# Volume per atom and Debye temperature for a set of crystals that contain selenium

For this exercise I calculated the volume per atom and Debye temperature of 16 crystals that contain selenium with SevenNet-l3i5, running SevenNet, and collected the results in the table below.

```json
[
  {"crystal": "SrRuSe3", "structure": "cubic perovskite", "volume per atom (Å³)": 25.58, "elastic Debye temperature (K)": 103.8},
  {"crystal": "CdHg4Se5", "structure": "Imm2", "volume per atom (Å³)": 30.72, "elastic Debye temperature (K)": 143.3},
  {"crystal": "Cd2TeSe", "structure": "P-4m2", "volume per atom (Å³)": 33.05, "elastic Debye temperature (K)": 157.7},
  {"crystal": "Zn2Pb2Se3S", "structure": "Pm", "volume per atom (Å³)": 27.34, "elastic Debye temperature (K)": 160.8},
  {"crystal": "InCdSbSe", "structure": "R3m", "volume per atom (Å³)": 33.64, "elastic Debye temperature (K)": 162.0},
  {"crystal": "CdSe", "structure": "zinc blende", "volume per atom (Å³)": 29.94, "elastic Debye temperature (K)": 173.7},
  {"crystal": "ZrCrAgSe4", "structure": "P2/m", "volume per atom (Å³)": 23.78, "elastic Debye temperature (K)": 174.7},
  {"crystal": "Gd2TeSe", "structure": "R-3m", "volume per atom (Å³)": 27.64, "elastic Debye temperature (K)": 185.0},
  {"crystal": "Cd2Cu2SeS3", "structure": "Cm", "volume per atom (Å³)": 22.50, "elastic Debye temperature (K)": 186.7},
  {"crystal": "ZrMoSe8", "structure": "P422", "volume per atom (Å³)": 23.91, "elastic Debye temperature (K)": 199.7},
  {"crystal": "GePb5Se2S4", "structure": "C2/m", "volume per atom (Å³)": 26.89, "elastic Debye temperature (K)": 207.1},
  {"crystal": "Mg2ZnCdSe4", "structure": "C2/m", "volume per atom (Å³)": 21.32, "elastic Debye temperature (K)": 216.0},
  {"crystal": "ZrHfSe4", "structure": "P2_1/m", "volume per atom (Å³)": 23.38, "elastic Debye temperature (K)": 224.8},
  {"crystal": "Mn4SeS3", "structure": "P3m1", "volume per atom (Å³)": 23.41, "elastic Debye temperature (K)": 230.9},
  {"crystal": "Nb5Se4", "structure": "I4/m", "volume per atom (Å³)": 19.25, "elastic Debye temperature (K)": 251.1},
  {"crystal": "Al2CuSe4", "structure": "spinel", "volume per atom (Å³)": 20.96, "elastic Debye temperature (K)": 251.3}
]
```

Of all entries, InCdSbSe has the largest volume per atom, at 33.64 Å³, and Nb5Se4 the smallest, at 19.25 Å³. On the whole, Debye temperature falls as volume per atom rises in this table, though not in every case. Among the exceptions I count InCdSbSe and SrRuSe3. Here the crystal with the larger volume per atom, InCdSbSe (33.64 Å³ against 25.58 Å³), has the higher Debye temperature (162.0 K against 103.8 K). Averaged over the 6 crystals that contain cadmium, the volume per atom is 28.53 Å³, against 24.21 Å³ for the rest.